Listed below are 8 crystals that contain gallium with their bulk modulus and mean nearest-neighbour distance, all calculated in VASP 6.6.1 with RPBE.

| crystal | bulk modulus (GPa) | mean nearest-neighbour distance (Å) |
|---|---|---|
| GaInAs2 (P-4m2) | 48.37 | 2.58 |
| GaAs (zinc blende) | 51.31 | 2.51 |
| LiGa2 (fluorite) | 30.88 | 2.63 |
| GaP (zinc blende) | 70.70 | 2.40 |
| GaSb (wurtzite) | 40.16 | 2.72 |
| Ga3BAs4 (P-43m) | 66.94 | 2.31 |
| Ga3InAs4 (P-43m) | 51.44 | 2.55 |
| Ga3AlAs4 (P-43m) | 57.67 | 2.51 |

As a rule, the mean nearest-neighbour distance is smaller where the bulk modulus is higher, with some exceptions. One exception is GaP. It has a higher bulk modulus than Ga3BAs4, 70.70 GPa against 66.94 GPa, but a larger mean nearest-neighbour distance, 2.40 Å against 2.31 Å. Of the crystals listed, GaP has the highest bulk modulus, at 70.70 GPa, and LiGa2 the lowest, at 30.88 GPa.